Crystals that contain oxygen: volume per atom, maximum zone-centre phonon frequency without LO shift and band gap

Each of the 8 crystals that contain oxygen in the table was calculated with HISS+SOC in the unnamed plane-wave code, and the rows give the resulting volume per atom, maximum zone-centre phonon frequency without LO shift and band gap.

```
crystal,structure,volume per atom (Å³),"max. phonon at Γ, no LO shift (cm⁻¹)",band gap (eV)
IrO2,rutile,10.41,818.8,0.0
WO3,ReO3 type,13.32,601.0,2.2
MgBi2O6,C2/m,13.22,748.7,2.6
BaW2O6,C2/m,14.92,813.6,3.0
SrW2O6,C2/m,13.83,822.3,3.1
MgSb2O6,C2/m,12.07,860.5,4.6
Ca2ZnWO6,I4/m,11.61,913.7,5.4
MgP2O6,C2/m,11.24,1337.8,8.6
```

In most pairs of crystals, the one with the larger band gap also has the higher maximum zone-centre phonon frequency without LO shift. The band gap of MgBi2O6 is larger than that of IrO2, 2.6 eV compared with 0.0 eV, and still its maximum zone-centre phonon frequency without LO shift is lower: 748.7 cm⁻¹ for MgBi2O6, 818.8 cm⁻¹ for IrO2. In the maximum zone-centre phonon frequency without LO shift column, the top value is found for MgP2O6 and the bottom value for WO3, 1337.8 cm⁻¹ and 601.0 cm⁻¹ respectively. A mean maximum zone-centre phonon frequency without LO shift of 982.3 cm⁻¹ is found for the 3 crystals that contain magnesium, compared with 793.9 cm⁻¹ for all others.